### Volume per atom and formation energy across crystals that contain indium

The table below lists 10 crystals that contain indium with their volume per atom and formation energy, all calculated with WC in SIESTA.

| crystal | structure | volume per atom (Å³) | formation energy (eV/atom) |
|---|---|---|---|
| Ga2In2SbAs3 | R3m | 27.50 | -0.1711 |
| InCdS2Cl | P2/m | 23.51 | -0.6347 |
| BaInBi | P6_3/mmc | 36.67 | -0.5917 |
| InF3 | Fm-3m | 9.94 | -2.1234 |
| NaIn3 | Cu3Au type | 25.10 | -0.1153 |
| Ga2In2SbAsP2 | Cm | 26.03 | -0.1605 |
| InAlN2 | R3m | 13.10 | -0.7687 |
| AlInO3 | R-3 | 10.74 | -2.4272 |
| InAlSb2 | Cm | 25.84 | -0.0032 |
| Al2GaInTe3Se | Immm | 25.10 | -0.3157 |

The extremes of the formation energy are InAlSb2 at -0.0032 eV/atom and AlInO3 at -2.4272 eV/atom. There is a tendency for the volume per atom to be larger where the formation energy is higher. Compare NaIn3 with BaInBi: at -0.1153 eV/atom against -0.5917 eV/atom, the formation energy of NaIn3 is higher, while its volume per atom of 25.10 Å³ is smaller than the 36.67 Å³ of BaInBi. Of these crystals, 3 contain antimony. Their mean formation energy is -0.1116 eV/atom, while the others have a mean of -0.9967 eV/atom.